### Density of states near the Fermi level and formation energy calculated for crystals of space group Pmmm

The following table contains calculated values of density of states near the Fermi level and formation energy for 14 crystals of space group Pmmm. The calculations were carried out in VASP 6.6.1 with PBEsol. The column of mean atomic mass was not produced by the calculations. It is simply worked out from the formula.

| crystal | DOS within 0.2 eV of the Fermi level (states/eV per atom) | mean atomic mass (u) | formation energy (eV/atom) |
|---|---|---|---|
| VMoB4 | 0.430 | 32 | -0.5610 |
| Na6TeC | 0.261 | 35 | 0.2577 |
| ZrTi2PdSi4 | 0.638 | 51 | -0.5525 |
| Zr4CN3 | 0.313 | 52 | -1.7377 |
| Zr2TiNbSi4 | 0.501 | 54 | -0.5609 |
| HfTiSiGe | 0.529 | 82 | -0.5276 |
| FeCoPd2 | 0.997 | 82 | 0.0204 |
| ZrTa2NbSi4 | 0.436 | 82 | -0.3943 |
| In3AuP4 | 0.365 | 83 | 0.2164 |
| Hf3Al5 | 0.479 | 84 | -0.4044 |
| ZrTaSiGe | 0.500 | 93 | -0.4022 |
| Ta2AlGa | 0.385 | 115 | -0.1844 |
| Ta2AlAg | 0.627 | 124 | 0.0227 |
| NbW2Mo | 0.418 | 139 | -0.0813 |

If the density of states near the Fermi level and the formation energy of the crystals are compared, no clear pattern is found. The highest density of states near the Fermi level in the table is found for FeCoPd2 (0.997 states/eV per atom), and the lowest density of states near the Fermi level for Na6TeC (0.261 states/eV per atom).